This table summarizes minimum direct gaps of 11 crystals that contain titanium, as computed at the r2SCAN level with VASP. Geometry relaxation had been carried out with PBEsol before these calculations. Unlike the other columns, the mean atomic mass comes from the formula alone.

| crystal | structure | minimum direct gap (eV) | mean atomic mass (u) |
|---|---|---|---|
| ZrHf2TiO8 | I-4 | 3.9 | 52 |
| BaTi2SnO6 | Fm-3m | 1.8 | 45 |
| Ti3Si3N8 | Pm | 2.2 | 24 |
| Hf2TiSnO8 | P2 | 3.5 | 54 |
| BaSrTi2O6 | Pm | 2.8 | 42 |
| Ba2HfTiO6 | Amm2 | 3.6 | 60 |
| Ba2HfTiO6 | Pmm2 | 3.1 | 60 |
| Ba2ZrTiO6 | Amm2 | 3.6 | 51 |
| K2TiSb2S6 | P-3 | 0.9 | 51 |
| BaTiAg2Se4 | I222 | 0.3 | 90 |
| TiO2 | P6_422 | 4.0 | 27 |

Within this table, minimum direct gap gives little indication of mean atomic mass. Among the 8 crystals that contain oxygen, the mean minimum direct gap is 3.3 eV. For all others it is 1.1 eV. We find the smallest minimum direct gap for BaTiAg2Se4, 0.3 eV, and the largest for TiO2, 4.0 eV.